## Results for crystals of space group P3m1: shear modulus, mean nearest-neighbour distance and elastic constant C11

Calculations with PET-OMat-S, carried out in UPET, provided the shear modulus, mean nearest-neighbour distance and elastic constant C11 of the 17 crystals of space group P3m1 given in the table.

```
crystal	shear modulus (GPa)	mean nearest-neighbour distance (Å)	C11 (GPa)
Zn5CoO6	40.51	2.00	185.8
HfVWC3	180.63	2.17	508.6
TiTa2WC2N2	154.42	2.20	460.6
Al6CoNi3	80.54	2.43	233.3
Ta2NbCo8Mo	99.18	2.48	368.7
Zn6Te2Se3S	24.98	2.49	89.9
AlGa4InAs6	33.81	2.51	104.7
Ni2RhRu	92.91	2.53	377.5
AlRh	58.58	2.54	230.8
HfWSi	49.64	2.55	211.2
MgCdAsCl	9.97	2.57	47.5
AlCoAg2	35.38	2.59	152.6
MgCuTe2	6.60	2.65	48.4
Mg3HgTe3S	12.80	2.69	54.8
Mg4Cd4Te7Se	12.80	2.78	53.8
ZnCd7Te8	13.30	2.83	52.9
Li3Mg5	14.01	3.07	47.6
```

Where the elastic constant C11 is higher, the shear modulus is mostly higher too. An exception to this trend is Mg3HgTe3S: its elastic constant C11 is higher than that of Li3Mg5 (54.8 GPa vs 47.6 GPa), yet its shear modulus is lower (12.80 GPa vs 14.01 GPa). A mean shear modulus of 128.23 GPa is obtained for the 3 crystals that contain tungsten, compared with 38.24 GPa for the rest. The calculations do not establish that each of these crystals can be made, and several are known only as hypothetical structures.